## Summary of formation energy and band gap in crystals that contain lanthanum

For 13 crystals that contain lanthanum, we calculated the formation energy and band gap with r2SCAN, using GPAW, and collect the results here. Mean atomic masses come from the chemical formulas, not from the calculations.

| crystal | structure | mean atomic mass (u) | formation energy (eV/atom) | band gap (eV) |
|---|---|---|---|---|
| LaCu2Pt3 | Cmmm | 142 | −0.6980 | 0.00 |
| La2AlBiO6 | P4/mmm | 61 | −2.5685 | 0.00 |
| Li3La | Cu3Au type | 40 | 0.2754 | 0.00 |
| LaB6 | Pm-3m | 29 | −0.6250 | 0.00 |
| LaFeO3 | cubic perovskite | 49 | −2.6456 | 0.00 |
| LaNi2Sn2 | I4/mmm | 99 | −0.5317 | 0.00 |
| BaLaAgTeO6 | F-43m | 61 | −2.0405 | 0.80 |
| LaTiNO2 | I2_12_12_1 | 47 | −2.9799 | 1.62 |
| LaNbO4 | P-4m2 | 49 | −3.0545 | 1.77 |
| LaNbPb2O6 | Pmm2 | 74 | −2.3915 | 2.18 |
| LaAl2BiO6 | P4/nbm | 50 | −2.8889 | 3.42 |
| La2LuInO6 | R3 | 66 | −3.1859 | 3.96 |
| LaY2AlO6 | R3 | 44 | −3.5109 | 4.65 |

Across the table, formation energy and band gap mostly move in opposite directions, a higher formation energy usually meaning a smaller band gap. BaLaAgTeO6 runs against this trend: its formation energy is higher than that of LaFeO3 (−2.0405 eV/atom against −2.6456 eV/atom), yet its band gap, at 0.80 eV, is larger than the 0.00 eV of LaFeO3. Likewise, the band gap of LaNbPb2O6 is larger than that of LaTiNO2 (2.18 eV against 1.62 eV), even though LaNbPb2O6 has the higher formation energy, −2.3915 eV/atom compared with −2.9799 eV/atom.